### Worked example: the mean nearest-neighbour distance and density of states near the Fermi level of crystals of three elements

For 11 crystals of three elements, the mean nearest-neighbour distance and density of states near the Fermi level were computed with PBE. The program used was SIESTA. The table summarises the results. The column of mean atomic masses requires no calculation of this kind, since it is determined by the formula alone.

| crystal | structure | mean atomic mass (u) | mean nearest-neighbour distance (Å) | DOS within 0.2 eV of the Fermi level (states/eV per atom) |
|---|---|---|---|---|
| NbVO4 | I-4m2 | 34.6 | 1.99 | 0.523 |
| Al4CoNi3 | R-3m | 42.9 | 2.49 | 0.514 |
| CdPd5As | P4/mmm | 102.8 | 2.62 | 0.353 |
| Zr2CN | P-3m1 | 52.1 | 2.33 | 0.341 |
| Ti2MoN3 | P-3m1 | 39.0 | 2.13 | 0.533 |
| HfNiSi4 | R-3m | 58.3 | 2.40 | 0.349 |
| Ru2SiGe | P2_1/m | 75.7 | 2.47 | 0.735 |
| TaNbMo2 | Heusler | 116.4 | 2.80 | 0.644 |
| Sr2MoO4 | I4/mmm | 47.9 | 2.15 | 0.377 |
| Li2AuGe | F-43m | 70.9 | 2.71 | 0.262 |
| Fe3CoPt | P4mm | 84.3 | 2.53 | 0.601 |

The mean nearest-neighbour distance ranges from 1.99 Å for NbVO4 to 2.80 Å for TaNbMo2. When we compare mean nearest-neighbour distance and mean atomic mass, we find that the two tend to rise together: a larger mean nearest-neighbour distance mostly goes with a higher mean atomic mass. The tendency does not hold for every pair. Compare Al4CoNi3 and Zr2CN: Al4CoNi3 has the larger mean nearest-neighbour distance (2.49 Å against 2.33 Å), while its mean atomic mass is lower (42.9 u against 52.1 u). Li2AuGe and Fe3CoPt likewise do not follow the pattern. Of the two, Li2AuGe has the larger mean nearest-neighbour distance (2.71 Å, compared with 2.53 Å for Fe3CoPt). Its mean atomic mass, however, is lower, with 70.9 u for Li2AuGe and 84.3 u for Fe3CoPt. Compare Al4CoNi3 with Ru2SiGe. With a mean nearest-neighbour distance of 2.49 Å and 2.47 Å respectively, they are very close in this respect, whereas the mean atomic mass is 42.9 u for Al4CoNi3 and 75.7 u for Ru2SiGe.